The density, volume per atom, density of states near the Fermi level and Fermi velocity of 8 crystals of the CsCl type are shown below. They were computed with SIESTA 5.4.2 at the AM05 level.

\begin{tabular}{lrrrr}
\hline
crystal & density (g/cm³) & volume per atom (Å³) & DOS within 0.2 eV of the Fermi level (states/eV per atom) & mean Fermi velocity (×10⁵ m/s) \\
\hline
SrCd & 5.277 & 31.475 & 0.65 & 6.04 \\
AlCu & 5.818 & 12.919 & 0.31 & 8.55 \\
FeNi & 8.612 & 11.042 & 1.63 & 2.55 \\
HfCu & 12.433 & 16.163 & 1.44 & 2.65 \\
GaCo & 9.276 & 11.515 & 0.61 & 2.75 \\
BaCd & 5.874 & 35.297 & 0.64 & 6.91 \\
NiPt & 16.612 & 12.684 & 1.65 & 3.23 \\
CaCd & 4.787 & 26.450 & 0.62 & 7.26 \\
\hline
\end{tabular}

Crystals with a higher density mostly have a lower Fermi velocity. Compare NiPt and FeNi. The density is 16.612 g/cm³ for NiPt and 8.612 g/cm³ for FeNi. The Fermi velocity is 3.23 ×10⁵ m/s for NiPt and 2.55 ×10⁵ m/s for FeNi. So NiPt has the higher density but the higher Fermi velocity. In the series CaCd 7.26 ×10⁵ m/s, SrCd 6.04 ×10⁵ m/s, BaCd 6.91 ×10⁵ m/s, one element moves down its group. The Fermi velocity does not change in one direction throughout.